Bulk modulus and minimum optical phonon frequency of crystals that contain chlorine

Here 12 crystals that contain chlorine appear with their bulk modulus and minimum optical phonon frequency, each computed with SevenNet-l3i5 using SevenNet.

\begin{tabular}{lrrr}
\hline
crystal & structure & bulk modulus (GPa) & min. optical phonon at Γ (cm⁻¹) \\
\hline
CsRbClF & P4mm & 12.26 & 18.21 \\
CsKHCl & P4mm & 15.56 & 47.29 \\
Ba4Co2P3Cl3 & C2/m & 31.77 & 21.96 \\
Bi4PClO4 & C2/m & 44.92 & 22.57 \\
KBe2BCl2O3 & R32 & 47.64 & 73.09 \\
CuCl & wurtzite & 50.69 & 31.75 \\
CuAgCl2 & P4/mmm & 51.75 & -104.45 \\
Pt2NCl & P4\_2 & 54.32 & 22.57 \\
Mg2SnPCl3 & P4/mmm & 62.06 & 50.19 \\
Y4SbClO4 & C2/m & 70.82 & -37.22 \\
BiSbN2Cl2 & Cmmm & 88.66 & 39.22 \\
TaBiN2Cl2 & Cmmm & 110.31 & -76.99 \\
\hline
\end{tabular}

Across these crystals, the minimum optical phonon frequency does not follow the bulk modulus in any clear way. The table lists imaginary frequencies as negative numbers. Any negative value therefore tells us that the structure is unstable as given.